The table below lists substitution energy, distance to the site's neighbours and density of states near the Fermi level for 11 point defects in crystals that contain silver, all calculated with PBEsol in VASP.

<table>
<tr><th>crystal</th><th>crystal structure</th><th>defect</th><th>substitution energy (eV)</th><th>mean distance to neighbours (Å)</th><th>DOS within 0.4 eV of the Fermi level (states/eV per atom)</th></tr>
<tr><td>Ag2O</td><td>CdI2 type</td><td>Cd-doped, cell of 27 atoms</td><td>-1.401</td><td>2.2436</td><td>0.516</td></tr>
<tr><td>Ag5Pb2O6</td><td>P-31m</td><td>Na-doped, cell of 26 atoms</td><td>-2.304</td><td>2.2716</td><td>0.108</td></tr>
<tr><td>Cu3Ag2Se4</td><td>P-43m</td><td>Mg-doped, cell of 36 atoms</td><td>-2.390</td><td>2.4431</td><td>0.612</td></tr>
<tr><td>InAgSe2</td><td>R-3m</td><td>Zn-doped, cell of 28 atoms</td><td>0.654</td><td>2.6810</td><td>0.401</td></tr>
<tr><td>Ag</td><td>hcp</td><td>Zn-doped, cell of 36 atoms</td><td>-0.281</td><td>2.8391</td><td>0.273</td></tr>
<tr><td>AlAgTe2</td><td>P3m1</td><td>Hg-doped, cell of 36 atoms</td><td>0.185</td><td>2.8508</td><td>0.217</td></tr>
<tr><td>InAg9AuSn</td><td>Pm</td><td>Mg-doped, cell of 24 atoms</td><td>-0.735</td><td>2.9198</td><td>0.290</td></tr>
<tr><td>Ag3Sb</td><td>Pmm2</td><td>Mg-doped, cell of 32 atoms</td><td>-0.642</td><td>3.0058</td><td>0.273</td></tr>
<tr><td>SrAg4Sb2</td><td>R-3m</td><td>Bi-doped, cell of 28 atoms</td><td>0.388</td><td>3.1026</td><td>0.179</td></tr>
<tr><td>Zr2Ag</td><td>I4/mmm</td><td>Pb-doped, cell of 27 atoms</td><td>0.127</td><td>3.1143</td><td>0.865</td></tr>
<tr><td>SrAg2Ge2</td><td>I4/mmm</td><td>Ba-doped, cell of 25 atoms</td><td>0.041</td><td>3.4405</td><td>0.326</td></tr>
</table>

Of all crystals in the table, Pb-doped Zr2Ag has the highest density of states near the Fermi level (0.865 states/eV per atom) and Na-doped Ag5Pb2O6 the lowest density of states near the Fermi level (0.108 states/eV per atom). Knowing the density of states near the Fermi level here doesn't tell you much about the substitution energy. For the record: neutral defects only, and the energies assume atoms are exchanged with the pure elements.